**Band gap and electron affinity for films that contain bismuth**

We calculated band gap and electron affinity for 7 films that contain bismuth. The method was LDA. The program was SIESTA 5.4.2. The results are listed below.

```
crystal          crystal structure    film  band gap (eV)  electron affinity (eV)
Bi2SeO2(101)                I4/mmm  11.1 Å            1.2                    3.52
GaInBiSb(11-20)                R3m   9.1 Å            0.5                    3.93
Na3Bi(0001)               P6_3/mmc   9.6 Å            0.2                    2.41
LiBiO3(11-20)                 R-3c   5.4 Å            0.3                    6.76
CuBiSeO(100)                P4/nmm   3.9 Å            0.5                    3.61
Bi3SbTe4S2(010)                 Cm   4.2 Å            1.1                    3.68
NaBiF4(11-20)                 R-3m   4.0 Å            4.2                    2.65
```

The electron affinity ranges from 2.41 eV for Na3Bi(0001) to 6.76 eV for LiBiO3(11-20). The electron affinities and the band gaps in this table are not clearly related.